For 9 crystals of space group Pa-3, the formation energy and volume per atom below were calculated with LDA in VASP.

| crystal | formation energy (eV/atom) | volume per atom (Å³) |
|---|---|---|
| RuO2 | -1.4350 | 9.130 |
| PdSe2 | -0.3117 | 18.944 |
| GaAs | -0.1953 | 20.261 |
| MnS2 | -0.7198 | 13.124 |
| CuSe2 | -0.1133 | 17.932 |
| PbO2 | -1.1778 | 12.630 |
| RuSe2 | -0.5092 | 17.028 |
| InHO2 | -1.7349 | 9.187 |
| PtSe2 | -0.2583 | 19.024 |

The volume per atom ranges from 9.130 Å³ for RuO2 to 20.261 Å³ for GaAs. As a rule, a larger volume per atom goes with a higher formation energy in this table. One exception: PtSe2 has a larger volume per atom than CuSe2 (19.024 Å³ against 17.932 Å³), while its formation energy is lower (-0.2583 eV/atom against -0.1133 eV/atom). Averaged over the 3 crystals that contain oxygen, the volume per atom is 10.316 Å³. The remaining crystals average 17.719 Å³.